## Minimum direct gaps of crystals that contain titanium: calculated values

Calculations with r2SCAN in Quantum ESPRESSO 7.5 gave the minimum direct gaps shown below for 9 crystals that contain titanium. The crystal structures were relaxed beforehand with a different method, LDA. The mean atomic mass is not a calculated result. It follows from the chemical formula.

| crystal | structure | minimum direct gap (eV) | mean atomic mass (u) |
|---|---|---|---|
| TiSiO4 | Cmmm | 1.6 | 23.32 |
| TiSi4C5 | R3m | 1.8 | 22.03 |
| BaTiO3 | P4mm | 2.7 | 46.64 |
| LiLaTi2O6 | Pmm2 | 2.7 | 33.76 |
| HfTiO4 | P2_1/c | 2.8 | 48.39 |
| NaLaTi2O6 | P4/mmm | 2.8 | 35.36 |
| Ba2HfTiO6 | Pmm2 | 3.0 | 59.70 |
| Ba2ZrTiO6 | Pmm2 | 3.2 | 50.97 |
| Sr3ZrHfTiO9 | Amm2 | 3.5 | 48.30 |

- The minimum direct gap ranges from 1.6 eV for TiSiO4 to 3.5 eV for Sr3ZrHfTiO9.
- The mean atomic mass and the minimum direct gap tend to rise together. Where the mean atomic mass is higher, the minimum direct gap is mostly larger.
- The tendency does not hold for Ba2HfTiO6 and Sr3ZrHfTiO9. Although Ba2HfTiO6 has the higher mean atomic mass, 59.70 u against 48.30 u, its minimum direct gap of 3.0 eV is smaller than the 3.5 eV of Sr3ZrHfTiO9.
- Averaged over the 3 crystals that contain hafnium, the minimum direct gap is 3.1 eV. Over the remaining crystals it is 2.5 eV.